16 films with (110) faces. Columns: minimum direct gap and ionisation energy. Values calculated with HSE06@PBE, run in GPAW. Relaxation was done separately, with PBEsol.

```
crystal            crystal structure                    film  minimum direct gap (eV)  ionisation energy (eV)
Pb3TeSeS(110)                   I4mm                   9.3 Å                    1.124                     4.6
MgSe(110)                zinc blende                  10.5 Å                    3.670                     6.8
Li3Al3Br2F10(110)                  –  9 Å, Br at the surface                    5.868                     8.2
Cs2SiF6(110)                   Fm-3m                   9.4 Å                    8.543                     9.7
ZnSnSbP(110)                       –   9 Å, P at the surface                    0.939                     5.1
Hf3Sn3Se2S10(110)                  –  8 Å, Se at the surface                    1.643                     6.6
NbN(110)                      I4_1md                   7.1 Å                    0.426                     2.7
LaSO(110)                       Cmce                   8.0 Å                    3.074                     4.2
PbS(110)                   rock salt                   8.3 Å                    1.953                     5.0
InAlSb2(110)                   I-42d                   9.0 Å                    1.713                     5.0
RbH(110)                   rock salt                   4.2 Å                    3.597                     4.0
MgF2(110)                     rutile                   6.5 Å                    8.329                    11.0
HfSiO4(110)                    F-43m                  11.6 Å                    2.640                     6.8
Li2S(110)               antifluorite                   4.0 Å                    4.334                     5.9
CsBr(110)                  CsCl type                   9.0 Å                    4.947                     6.0
Zn2GeO4(110)                   I-42d                   5.0 Å                    4.147                     9.3
```

Crystals with a higher ionisation energy mostly have a larger minimum direct gap as well. Exception: ZnSnSbP(110) has the higher ionisation energy (5.1 eV vs 4.0 eV for RbH(110)), but its minimum direct gap is smaller (0.939 eV vs 3.597 eV). Range of minimum direct gap: from 0.426 eV for NbN(110) to 8.543 eV for Cs2SiF6(110).